The distance to the site's neighbours, change in volume per atom and maximum atomic spin moment of 12 point defects in crystals that contain zinc were calculated with PBEsol in the unnamed plane-wave code and are gathered in the table that follows.

| crystal | crystal structure | defect | mean distance to neighbours (Å) | change in volume (%) | max. spin moment of an atom (μB) |
|---|---|---|---|---|---|
| MgZnCd2S4 | P3m1 | Mn-doped, cell of 32 atoms | 2.42 | 0.4 | 4.0 |
| ZnS | wurtzite | V-doped, cell of 48 atoms | 2.35 | 0.3 | 2.2 |
| CaZnC2O6 | R-3 | B-doped, cell of 40 atoms | 1.37 | 0.3 | 0.1 |
| MgZnO2 | Pmn2_1 | Ag-doped, cell of 32 atoms | 2.20 | 1.9 | 0.3 |
| Cu2ZnSnS4 | I-4 | W-doped, cell of 32 atoms | 2.30 | −1.3 | 0.9 |
| K4ZnP2 | R-3m | Ag-doped, +3% biaxial strain in the (0001) plane, cell of 28 atoms | 2.33 | 0.9 | 0.1 |
| Sr2ZnMoO6 | I4/m | V-doped, cell of 40 atoms | 1.88 | −1.5 | 0.1 |
| ZnCr2Se2O2 | Cm | P-doped, cell of 28 atoms | 2.35 | −1.3 | 2.4 |
| ZnTe | wurtzite | Cr-doped, cell of 36 atoms | 2.65 | 0.2 | 3.6 |
| ZnO | zinc blende | Ni-doped, cell of 54 atoms | 1.94 | −0.1 | 1.5 |
| ZnSi2SnO7 | C2 | B-doped, cell of 33 atoms | 1.47 | −1.9 | 0.3 |
| MgZn4Cd3O8 | Cm | 12.5% Cu | 1.99 | −0.4 | 0.6 |

The distance to the site's neighbours ranges from 1.37 Å for B-doped CaZnC2O6 to 2.65 Å for Cr-doped ZnTe. Sorting the table by maximum atomic spin moment shows the distance to the site's neighbours changing in the same direction in most cases, if not in all. Compare Ni-doped ZnO with Ag-doped K4ZnP2. The former has the larger maximum atomic spin moment, 1.5 μB against 0.1 μB, but its distance to the site's neighbours is smaller, 1.94 Å against 2.33 Å. The 7 crystals that contain oxygen have a mean distance to the site's neighbours of 1.89 Å, while the remaining ones average 2.41 Å.